# A table of formation energies for crystals that contain platinum

For 15 crystals that contain platinum, we calculate the formation energies with PBE, running the calculations in SIESTA 5.4.2, and collect the results in the table below. Unlike the other columns, the mean atomic mass needs no calculation beyond the formula itself.

```
crystal              formation energy (eV/atom)  mean atomic mass (u)
MnFeCo9Pt (P3m1)                          0.026                  69.7
AlAuPt10As2 (Pmmm)                       -0.222                 166.0
Ni3PtSi8 (R-3m)                          -0.345                  49.7
Al6NiPt (P-6m2)                          -0.382                  52.0
In3Pt3BC (Amm2)                           0.272                 119.1
Y2Pt2BiSb (R3m)                          -1.093                 149.8
NiPtSi2 (Cc)                             -0.543                  77.5
NiPtGe (Pm)                              -0.251                 108.8
NiCu2Pt (C2/m)                           -0.084                  95.2
Fe9Ni2Pt (P4/mmm)                        -0.038                  67.9
Cs2PtF6 (P-3m1)                          -2.304                  63.9
InPt5Si (P4/mmm)                         -0.479                 159.8
BaPtAs (P2_13)                           -0.999                 135.8
Fe2NiPt (C2/m)                           -0.096                  91.4
Al2CuPtRu2 (P4/mmm)                      -0.437                  85.8
```

This set of crystals reveals no clear connection between the formation energy and the mean atomic mass. Between Cs2PtF6, at -2.304 eV/atom, and In3Pt3BC, at 0.272 eV/atom, lie the formation energies of all the other crystals.